### Density of states near the Fermi level and defect formation energy for a set of tungsten vacancies

This table contains calculated values of density of states near the Fermi level and defect formation energy for 11 tungsten vacancies. All calculations were done in VASP using PBE.

| crystal | crystal structure | defect | DOS within 0.4 eV of the Fermi level (states/eV per atom) | defect formation energy (eV) |
|---|---|---|---|---|
| TaW3Si8 | Pmmm | W vacancy (site 1 of 2), cell of 23 atoms | 0.286 | 3.857 |
| Ti3Al2W3C4 | P-3m1 | W vacancy (3-fold site), cell of 47 atoms | 0.350 | 2.429 |
| W2Mo3C5 | P-6m2 | W vacancy, cell of 39 atoms | 0.253 | 5.670 |
| HfW2 | cubic Laves | W vacancy, cell of 23 atoms | 0.702 | 4.030 |
| W6MoN7 | Cm | W vacancy (site 3 of 6), cell of 41 atoms | 0.441 | -3.053 |
| W2SiGe | Pmm2 | W vacancy (next to 2 Ge and 4 Si), cell of 31 atoms | 0.465 | 1.867 |
| ZrW2 | I4_1/amd | W vacancy, −2.4% biaxial strain in the (001) plane, cell of 23 atoms | 0.741 | 3.744 |
| W2Mo | P-3m1 | W vacancy, cell of 26 atoms | 0.555 | 3.147 |
| Nb2W | P-3m1 | W vacancy, +1% biaxial strain in the (0001) plane, cell of 26 atoms | 1.014 | 3.806 |
| TaW2 | Fmmm | W vacancy, −1.2% biaxial strain in the (001) plane, cell of 35 atoms | 0.596 | 3.989 |
| NbW2CN2 | P3m1 | W vacancy (next to 3 C and 3 N), cell of 23 atoms | 0.320 | 2.588 |

No clear relation between the defect formation energy and the density of states near the Fermi level can be seen in this table. Of the crystals in the table, 3 contain carbon. Their mean density of states near the Fermi level is 0.308 states/eV per atom, while that of the others is 0.600 states/eV per atom. The W vacancy in TaW3Si8 and the W vacancy in Nb2W have nearly the same defect formation energy (3.857 eV and 3.806 eV) but clearly different densities of states near the Fermi level (0.286 states/eV per atom and 1.014 states/eV per atom). The defects are neutral, and their energies are for atoms exchanged with the pure elements.